### Calculated effective electron mass, band gap and mean nearest-neighbour distance of crystals that contain selenium

For 7 crystals that contain selenium, the table gives the effective electron mass, band gap and mean nearest-neighbour distance. These are calculated values, obtained with PBE+D3(BJ) in VASP.

```
crystal                electron mass (mₑ)  band gap (eV)  mean nearest-neighbour distance (Å)
As4SeS5 (Cm)                         0.29           0.79                               2.4033
As2SeS2 (Cm)                         0.33           0.73                               2.4276
Zn2TeSe (P3m1)                       0.09           0.53                               2.5016
Al6In2Te2Se3S3 (P3m1)                0.93           0.78                               2.5151
Al2TeSe (P-6m2)                      0.45           0.84                               2.5471
ZrHfSe2S2 (P2/m)                     0.40           0.30                               2.5828
SbSeI (Pnma)                         0.26           1.31                               2.8188
```

Of all the crystals listed, SbSeI has the largest band gap (1.31 eV) and ZrHfSe2S2 the smallest (0.30 eV). Sorting the crystals by mean nearest-neighbour distance does not put them in any recognizable order of band gap.